### Computed shear modulus, elastic constant C11, elastic constant C44 and effective hole mass of crystals of space group P3m1

Let's look at 13 crystals of space group P3m1. We use CP2K with LDA to calculate their shear modulus, elastic constant C11, elastic constant C44 and effective hole mass, and the table sums them up.

| crystal | shear modulus (GPa) | C11 (GPa) | C44 (GPa) | hole mass (mₑ) |
|---|---|---|---|---|
| Al2InAs3 | 36.83 | 124.31 | 32 | 0.162 |
| GaAlAs2 | 43.15 | 137.71 | 35 | 0.163 |
| AlInAsP | 35.93 | 122.22 | 29 | 0.173 |
| Al2SbAs | 35.29 | 114.84 | 28 | 0.241 |
| Al2GaP3 | 51.53 | 167.77 | 45 | 0.280 |
| Al4TeSeS2 | 19.91 | 101.39 | 10 | 0.297 |
| Al3AsP2 | 47.03 | 155.40 | 41 | 0.309 |
| AlBAsN | 108.57 | 347.00 | 73 | 0.328 |
| Si3PbC4 | 150.16 | 410.56 | 124 | 0.597 |
| ZnSiN2 | 100.93 | 335.24 | 79 | 0.792 |
| AlBN2 | 159.16 | 468.42 | 133 | 0.866 |
| ZrPCl | 23.48 | 117.04 | 10 | 1.083 |
| TiAsCl | 26.46 | 116.96 | 15 | 1.556 |

Of all these crystals, Al4TeSeS2 shows the lowest shear modulus at 19.91 GPa, while AlBN2 reaches 159.16 GPa, the highest shear modulus here. When the elastic constant C44 goes up, the shear modulus mostly goes up with it. Compare ZnSiN2 with AlBAsN. With 79 GPa against 73 GPa, ZnSiN2 has the higher elastic constant C44, yet its shear modulus of 100.93 GPa comes out lower than the 108.57 GPa we find for AlBAsN.